### Density of states near the Fermi level, mean nearest-neighbour distance and surface energy for a set of films with (100) faces

Listed below are the density of states near the Fermi level, mean nearest-neighbour distance and surface energy of 20 films with (100) faces. All values were obtained from calculations with PBE in VASP.

| crystal | crystal structure | film | DOS within 0.2 eV of the Fermi level (states/eV per atom) | mean nearest-neighbour distance (Å) | surface energy (J/m²) |
|---|---|---|---|---|---|
| ZrInCuBi(100) | P4/nmm | 4.2 Å | 0.5 | 2.757 | 0.5 |
| TaW(100) | Cmmm | 9.7 Å | 1.2 | 2.719 | 3.5 |
| NbW2(100) | I4/mmm | 4.8 Å | 1.6 | 2.652 | 3.6 |
| GaAu(100) | Pnma | 9.3 Å | 0.4 | 2.627 | 0.7 |
| Cu2Pt(100) | C2/m | 11.9 Å | 0.5 | 2.576 | 1.7 |
| Zr2InNi2(100) | P4/mbm | 3.6 Å | 1.3 | 2.564 | 1.8 |
| AlNiPdBi(100) | Pmn2_1 | 12.5 Å | 0.5 | 2.543 | 0.9 |
| AlCu(100) | C2/m | 11.0 Å | 0.3 | 2.473 | 1.5 |
| TiSi(100) | Pnma | 9.8 Å | 0.6 | 2.462 | 2.3 |
| AlCo(100) | Pmmn | 6.7 Å | 1.2 | 2.436 | 2.0 |
| WP2(100) | C2/m | 7.4 Å | 0.5 | 2.434 | 1.5 |
| BaNiS2(100) | P4/nmm | 4.4 Å | 0.6 | 2.415 | 0.6 |
| PdPtSi2(100) | Pmn2_1 | 7.1 Å | 0.4 | 2.394 | 1.4 |
| TiNiSi(100) | P4/nmm | 3.6 Å | 1.2 | 2.379 | 2.3 |
| CoNiSi(100) | Pmn2_1 | 3.7 Å | 1.4 | 2.340 | 2.2 |
| CoNiSi4(100) | Pmmn | 7.6 Å | 0.4 | 2.321 | 1.5 |
| CoNiSi2(100) | Pmn2_1 | 4.7 Å | 0.6 | 2.244 | 1.9 |
| Sr2CuO3(100) | Immm | 7.1 Å | 0.3 | 2.087 | 1.2 |
| TiMoN(100) | I-4m2 | 4.2 Å | 0.7 | 2.035 | 1.7 |
| Co2MoB4(100) | Immm | 7.6 Å | 0.5 | 1.919 | 3.0 |

- The values of the mean nearest-neighbour distance and of the density of states near the Fermi level show no evident relation to each other in this table.
- The smallest mean nearest-neighbour distance is obtained for Co2MoB4(100), with 1.919 Å, and the largest for ZrInCuBi(100), with 2.757 Å.
- Although the mean nearest-neighbour distance of TiSi(100) (2.462 Å) is close to that of AlCo(100) (2.436 Å), their density of states near the Fermi level differs clearly: 0.6 states/eV per atom against 1.2 states/eV per atom.